### Films with (11-20) faces that contain nitrogen, band gap, ionisation energy and electron affinity from calculation

For 6 films with (11-20) faces that contain nitrogen, band gap, ionisation energy and electron affinity were computed at the PBEsol level using GPAW 26.7.0 with local orbitals and are summarized in the table.

| crystal | crystal structure | film | band gap (eV) | ionisation energy (eV) | electron affinity (eV) |
|---|---|---|---|---|---|
| InN(11-20) | wurtzite | 7.1 Å | 0.598 | 5.5 | 4.866 |
| In2PN(11-20) | P3m1 | 3.8 Å | 1.786 | 5.3 | 3.522 |
| Al2B3AsN6(11-20) | – | 8 Å, As at the surface | 2.490 | 5.8 | 3.265 |
| AlBN2(11-20) | – | 8 Å, Al at the surface | 2.325 | 5.0 | 2.719 |
| Al2B3SbN6(11-20) | – | 8 Å, Sb at the surface | 2.460 | 5.0 | 2.545 |
| ScAl2B3N6(11-20) | – | 8 Å, Sc at the surface | 2.046 | 3.2 | 1.175 |

Crystals with a larger electron affinity tend to have a higher ionisation energy. Compared with Al2B3AsN6(11-20), InN(11-20) has a larger electron affinity (4.866 eV against 3.265 eV), while its ionisation energy is lower (5.5 eV against 5.8 eV). The electron affinity of InN(11-20), 4.866 eV, is the maximum of the set. The minimum, 1.175 eV, belongs to ScAl2B3N6(11-20).